# Calculated formation energy, mean nearest-neighbour distance and density of crystals of space group P6_3/mmc that contain carbon

The table lists the formation energy, mean nearest-neighbour distance and density of 19 crystals of space group P6_3/mmc that contain carbon, calculated with PET-MAD-S 1.6 in UPET. The mean atomic mass is not a calculated result. It follows from the formula.

```
crystal    mean atomic mass (u)  formation energy (eV/atom)  mean nearest-neighbour distance (Å)  density (g/cm³)
Hf2Al3C4                   54.0                     -0.6569                               2.0960            7.637
Zr3C2                      59.5                     -0.8097                               2.2791            6.164
Re2C                      128.1                     -0.1201                               2.1558           18.406
Zr4SiC3                    53.6                     -0.9808                               2.3735            6.030
TiTa2AlC2                  76.8                     -0.7883                               2.2755            9.861
ScAl3C3                    23.1                     -0.5318                               2.0638            3.307
Ta2CS                     101.5                     -0.8888                               2.3039           12.339
InC                        63.4                      1.2863                               2.2190            6.580
Nb3Al3C5                   38.2                     -0.4412                               2.0849            5.598
TiAlMo2C2                  48.5                     -0.5234                               2.2392            6.591
Ti3AlC2                    32.4                     -0.9262                               2.2340            4.221
Nb2InC                     78.2                     -0.5435                               2.4016            8.165
Mo3C2                      62.4                      0.1293                               2.0966            8.482
Hf3Al3C5                   61.5                     -0.7540                               2.1271            8.591
Zr2Al3C4                   34.6                     -0.6466                               2.1112            4.773
Ta3C2                     113.4                     -0.4423                               2.1641           14.131
TaC                        96.5                     -0.6249                               2.1291           12.333
Zr3Al3C5                   37.7                     -0.7321                               2.1460            5.111
NbC                        52.5                     -0.5615                               2.1266            6.639
```

The density is highest for Re2C and lowest for ScAl3C3, with values of 18.406 g/cm³ and 3.307 g/cm³. The mean atomic mass and the density tend to rise together: where the mean atomic mass is higher, the density is usually higher. Zr3C2 and NbC break the pattern. Zr3C2 has the higher mean atomic mass, 59.5 u to 52.5 u, but its density is lower, 6.164 g/cm³ to 6.639 g/cm³. The lower density of Zr3C2 comes from the space its atoms occupy. Its volume per atom is 16.040 Å³, compared with 13.121 Å³ for NbC, and this outweighs its heavier atoms. Among the 4 crystals that contain tantalum, the density averages 12.166 g/cm³. The other crystals average 7.086 g/cm³.